## Crystals that contain germanium: volume per atom, density and formation energy

The following table gives calculated values of volume per atom, density and formation energy for 12 crystals that contain germanium. All values were obtained with SevenNet-0 in SevenNet.

| crystal | structure | volume per atom (Å³) | density (g/cm³) | formation energy (eV/atom) |
|---|---|---|---|---|
| ZrSi3Ge4 | P3m1 | 22.985 | 4.208 | 0.079 |
| Si14GeSn | Amm2 | 21.242 | 2.856 | 0.021 |
| Zr4Cu4HgGe | Cmmm | 17.337 | 8.546 | −0.305 |
| GeO2 | C222_1 | 16.944 | 3.418 | −1.639 |
| GeSnS2O2 | Cmmm | 16.237 | 4.900 | −0.755 |
| PdGe | CsCl type | 16.014 | 9.283 | −0.342 |
| Pt8Si7Ge | Pm | 15.689 | 12.105 | −0.656 |
| TiSiGe | F222 | 15.160 | 5.425 | −0.500 |
| GeO2 | P3_121 | 14.319 | 4.045 | −1.666 |
| NiPdGe | P4/nmm | 13.882 | 9.479 | −0.483 |
| Cu2GeO4 | I4_1/amd | 11.569 | 5.407 | −0.989 |
| MgGeO3 | Cm | 11.272 | 4.270 | −1.975 |

The table shows a broad tendency for the formation energy to follow the volume per atom: where the volume per atom is larger, the formation energy is usually higher too. One departure concerns GeO2 (C222_1) and NiPdGe. With a volume per atom of 16.944 Å³, GeO2 (C222_1) exceeds NiPdGe (13.882 Å³), while its formation energy, at −1.639 eV/atom, is lower than that of NiPdGe, at −0.483 eV/atom.